Below are calculated maximum atomic spin moment and density of states near the Fermi level for 16 point defects in crystals that contain nickel. The method throughout is LDA, and the code is FLEUR MaX-R8.1. We did not relax the structures again here. They come from an earlier relaxation with PBEsol.

```
crystal      crystal structure                                         defect  max. spin moment of an atom (μB)  DOS within 0.4 eV of the Fermi level (states/eV per atom)
Mn2NiPdSb2                 R3m  25% V, +2% biaxial strain in the (0001) plane                               3.7                                                        0.5
FeNiPdPt                  Pmmm                                         25% Co                               3.0                                                        1.0
Al4NiIr2Ru                R-3m                                         25% Fe                               2.8                                                        0.6
FeNi6Pt                 P4/mmm                                       16.7% Au                               2.7                                                        1.2
FeCoNiPt                  Pmmm                                         25% Al                               2.7                                                        1.0
Fe5Co4Ni                P4/mmm                                         20% Cu                               2.6                                                        1.0
FeNi3                     Cmmm                                       16.7% Cu                               2.6                                                        1.1
FeCo2Ni                 P4/mmm                                         25% Al                               2.4                                                        1.2
Fe4CoNi3                  Cmmm                                       16.7% Pt                               2.4                                                        1.3
Fe6Co2Ni3Pt               Amm2                                       16.7% Ru                               2.4                                                        1.3
Fe2CoNi                 P4/mmm                                       12.5% Ga                               2.2                                                        1.3
Co3Ni3Pt2                 Pmmm                                       16.7% Pd                               1.8                                                        1.3
NiRu2                    P-3m1                                         25% Co                               1.3                                                        1.4
Ni7Pt                     C2/m                                       14.3% Pd                               0.7                                                        1.6
Ni                         fcc                     Ta-doped, cell of 27 atoms                               0.6                                                        1.5
ZrNi2              cubic Laves                                         25% Fe                               0.4                                                        1.2
```

No crystal in the table has a maximum atomic spin moment above that of Mn2NiPdSb2 with 25% V (3.7 μB) or below that of ZrNi2 with 25% Fe (0.4 μB). The maximum atomic spin moment and the density of states near the Fermi level mostly move in opposite directions here, with a few crystals out of step.

For Fe4CoNi3 with 16.7% Pt and ZrNi2 with 25% Fe the rule breaks down. The maximum atomic spin moment is 2.4 μB for Fe4CoNi3 with 16.7% Pt and 0.4 μB for ZrNi2 with 25% Fe, while the density of states near the Fermi level is 1.3 states/eV per atom for Fe4CoNi3 with 16.7% Pt and 1.2 states/eV per atom for ZrNi2 with 25% Fe, so the density of states near the Fermi level of Fe4CoNi3 with 16.7% Pt is higher. Averaged over the 9 crystals that contain iron, the maximum atomic spin moment is 2.6 μB, compared with 1.6 μB for the remaining ones.